**Table of band gap and effective electron mass for single layers that contain sulfur**

This table collects calculated band gap and effective electron mass for 11 single layers that contain sulfur, obtained with r2SCAN in GPAW.

```
crystal        band gap (eV)  electron mass (mₑ)
Ga3Se2S                2.599               0.211
Al3GaIn4Se2S6          2.489               0.330
Ga4Se3S                2.485               0.249
In4SeS3                2.173               0.240
CdSnS2                 2.122               0.372
ScSbS3                 1.663               0.359
Mo4TeSeS6              1.573               0.489
ScGeBiS4               1.483               0.485
Mo4Te3Se4S             1.351               0.621
Mo3Te3SeS2             1.165               0.600
GeSn2Se3S3             1.035               0.327
```

Crystals with a larger band gap tend to have a smaller effective electron mass. The tendency does not hold for Mo4TeSeS6 and GeSn2Se3S3. Although Mo4TeSeS6 has a larger band gap, 1.573 eV against 1.035 eV, its effective electron mass of 0.489 mₑ is larger than the 0.327 mₑ of GeSn2Se3S3. The tendency likewise fails for Al3GaIn4Se2S6 and In4SeS3. With 2.489 eV, Al3GaIn4Se2S6 exceeds In4SeS3 (2.173 eV) in band gap, yet the effective electron mass of Al3GaIn4Se2S6 (0.330 mₑ) is larger than that of In4SeS3 (0.240 mₑ).